Crystals of space group R-3m that contain selenium: minimum direct gap, mean nearest-neighbour distance and density

Listed: minimum direct gap, mean nearest-neighbour distance and density of 13 crystals of space group R-3m that contain selenium, computed with WC in SIESTA. The mean atomic mass is not a calculated result. It follows from the formula.

| crystal | minimum direct gap (eV) | mean nearest-neighbour distance (Å) | mean atomic mass (u) | density (g/cm³) |
|---|---|---|---|---|
| Sn2SeO3 | 1.54 | 2.2287 | 61 | 5.82 |
| AlAgSe2 | 1.25 | 2.4873 | 73 | 5.31 |
| LiCoSe2 | 0.47 | 2.4907 | 56 | 5.52 |
| Sn2SeS3 | 0.55 | 2.6203 | 69 | 4.71 |
| LiSbSe2 | 0.55 | 2.8102 | 72 | 5.22 |
| NaSbSe2 | 0.95 | 2.9296 | 76 | 4.86 |
| YTlSe2 | 1.92 | 2.9630 | 113 | 6.64 |
| Pb8TeSeS6 | 0.38 | 2.9952 | 129 | 7.79 |
| Pb2SeS | 0.34 | 3.0008 | 131 | 7.92 |
| Pb5Se2S3 | 0.32 | 3.0008 | 129 | 7.86 |
| NaLaSe2 | 2.58 | 3.0171 | 80 | 4.75 |
| KLaSe2 | 2.51 | 3.0905 | 84 | 4.42 |
| RbLaSe2 | 2.49 | 3.1256 | 96 | 4.77 |

RbLaSe2 has the largest mean nearest-neighbour distance in the table, at 3.1256 Å. Sn2SeO3 has the smallest, at 2.2287 Å. A larger mean nearest-neighbour distance mostly goes with a higher mean atomic mass here. Against this trend, the mean atomic mass of KLaSe2 (84 u) is lower than that of Pb8TeSeS6 (129 u), even though the mean nearest-neighbour distance of KLaSe2 (3.0905 Å) is larger than that of Pb8TeSeS6 (2.9952 Å). The tendency is also broken by RbLaSe2 and Pb2SeS. The mean nearest-neighbour distance of RbLaSe2 is larger than that of Pb2SeS (3.1256 Å compared with 3.0008 Å), yet RbLaSe2 shows a lower mean atomic mass (96 u compared with 131 u). Going down a group in the series NaLaSe2 3.0171 Å, KLaSe2 3.0905 Å, RbLaSe2 3.1256 Å, the mean nearest-neighbour distance goes up at every step. With almost equal mean nearest-neighbour distance, 3.0008 Å for Pb2SeS and 3.0171 Å for NaLaSe2, the two still differ clearly in mean atomic mass (131 u and 80 u).